Crystals of three elements: calculated shear modulus, elastic constant C44, elastic constant C12 and Debye temperature

The values of shear modulus, elastic constant C44, elastic constant C12 and Debye temperature below were calculated, not measured. They cover 13 crystals of three elements and were obtained with MACE-MPA-0 in MACE.

```
crystal            shear modulus (GPa)  C44 (GPa)  C12 (GPa)  elastic Debye temperature (K)
TiMoN2 (P4/mmm)                   79.7       38.7        306                         518.91
NiPtRh6 (P-6m2)                   97.0       72.4        198                         379.50
Ti3AlO6 (R3)                      58.8       63.7        185                         569.50
Co3Ni2Ru (P3m1)                   99.0       80.0        161                         474.94
HfCrC2 (P4/mmm)                  153.8      136.8        160                         588.85
NiCu2Pt (R-3m)                    65.4       53.6        135                         328.69
TaNbSi (P3m1)                     26.8       44.1        111                         217.47
Sc2Ti2O7 (Fd-3m)                  96.9       78.7        104                         725.58
HfHgO3 (R32)                      27.2       16.8         87                         228.76
GaInP2 (R3m)                      34.0       30.6         47                         324.99
SrCd2As2 (P-3m1)                  25.4       22.9         36                         232.97
AlCd2Cu5 (I4/mmm)                 37.2       70.7         36                         292.32
Zn5Te4S (R3m)                     20.5       18.1         34                         218.73
```

HfCrC2 has the highest elastic constant C44 in the table, at 136.8 GPa. HfHgO3 has the lowest, at 16.8 GPa. The shear modulus and the elastic constant C44 tend to rise together.

One exception involves TiMoN2 and AlCd2Cu5. Of the two, TiMoN2 has the higher shear modulus, 79.7 GPa to 37.2 GPa. Its elastic constant C44, at 38.7 GPa, is lower than the 70.7 GPa of AlCd2Cu5. HfHgO3 and SrCd2As2 are another exception. HfHgO3 has the higher shear modulus, at 27.2 GPa against 25.4 GPa. Yet its elastic constant C44 is lower, at 16.8 GPa against 22.9 GPa.